I ran SevenNet-l3i5 calculations in SevenNet 0.13.0 for 9 crystals of space group P-3m1 and collected their bulk modulus and volume per atom in the table below.

```json
[
  {"crystal": "CrMoN2", "bulk modulus (GPa)": 277.4, "volume per atom (Å³)": 9.5},
  {"crystal": "TiNb5N6", "bulk modulus (GPa)": 279.8, "volume per atom (Å³)": 10.8},
  {"crystal": "MnFe2Ni9", "bulk modulus (GPa)": 187.4, "volume per atom (Å³)": 11.1},
  {"crystal": "MgZnCdO3", "bulk modulus (GPa)": 149.2, "volume per atom (Å³)": 11.1},
  {"crystal": "HfMoN2", "bulk modulus (GPa)": 349.6, "volume per atom (Å³)": 11.2},
  {"crystal": "Ba2SrNb3O9", "bulk modulus (GPa)": 168.4, "volume per atom (Å³)": 14.1},
  {"crystal": "Ti3NbAl2C2", "bulk modulus (GPa)": 145.1, "volume per atom (Å³)": 14.2},
  {"crystal": "Cs4PtRuF12", "bulk modulus (GPa)": 17.0, "volume per atom (Å³)": 20.1},
  {"crystal": "KTlBr2", "bulk modulus (GPa)": 15.4, "volume per atom (Å³)": 38.7}
]
```

HfMoN2 has the highest bulk modulus in the table, at 349.6 GPa, and KTlBr2 the lowest bulk modulus, at 15.4 GPa. I see a tendency for the volume per atom to run against the bulk modulus: where the bulk modulus is higher, the volume per atom is mostly smaller. An example against the trend: HfMoN2 has a higher bulk modulus than CrMoN2, 349.6 GPa compared with 277.4 GPa, and still a larger volume per atom, 11.2 Å³ compared with 9.5 Å³. Averaged over the 3 crystals that contain nitrogen, the bulk modulus is 302.3 GPa, against 113.8 GPa for the rest.